**Calculated formation energy and density for crystals that contain arsenic**

The table lists the formation energy and density of 10 crystals that contain arsenic, calculated with PBE+D3 in SIESTA 5.4.2.

```
crystal             formation energy (eV/atom)  density (g/cm³)
In2AsP (Pca2_1)                          -0.16            5.495
In3SbAsP (Imm2)                          -0.19            5.204
In5SbAs4 (Cm)                            -0.22            5.401
In7As2P5 (Imm2)                          -0.25            4.837
Al3InSb2As2 (Cmm2)                       -0.27            4.375
Ga3SbAsP (Imm2)                          -0.28            4.904
Al3SbAsP (Imm2)                          -0.39            3.482
Si2As2O (Cmc2_1)                         -0.67            3.677
Mg8As4Br3Cl (R-3m)                       -1.01            3.526
Mg8As4BrCl3 (R-3m)                       -1.04            3.212
```

A higher formation energy generally goes with a higher density in this set. In3SbAsP and In5SbAs4 run counter to this trend. The formation energy is -0.19 eV/atom for In3SbAsP and -0.22 eV/atom for In5SbAs4, whereas the density is 5.204 g/cm³ and 5.401 g/cm³, so that the density of In3SbAsP is lower despite its higher formation energy.